# Crystals that contain antimony: calculated volume per atom and band gap

Calculated values of the volume per atom and band gap for 9 crystals that contain antimony are summarized below. The calculations used PBEsol as implemented in VASP 6.6.1.

```json
[
  {"crystal": "LiSbBr2F2 (Pmn2_1)", "volume per atom (Å³)": 20.030, "band gap (eV)": 2.8},
  {"crystal": "K3Au3Sb2 (R-3m)", "volume per atom (Å³)": 29.461, "band gap (eV)": 0.9},
  {"crystal": "ZnSb2O6 (P4_2/mnm)", "volume per atom (Å³)": 11.438, "band gap (eV)": 0.8},
  {"crystal": "Al5SbAsP3 (Pm)", "volume per atom (Å³)": 22.518, "band gap (eV)": 0.5},
  {"crystal": "B2SbP (R3m)", "volume per atom (Å³)": 14.667, "band gap (eV)": 0.3},
  {"crystal": "Li4Ag2BiSb (P4/nmm)", "volume per atom (Å³)": 17.728, "band gap (eV)": 0.0},
  {"crystal": "In8SbAs6P (Pmm2)", "volume per atom (Å³)": 28.636, "band gap (eV)": 0.0},
  {"crystal": "Mn2NiCuSb2 (P-4m2)", "volume per atom (Å³)": 17.189, "band gap (eV)": 0.0},
  {"crystal": "AlIn4Sb4As (P4mm)", "volume per atom (Å³)": 26.461, "band gap (eV)": 0.0}
]
```

The volume per atom does not follow the band gap in any evident way here.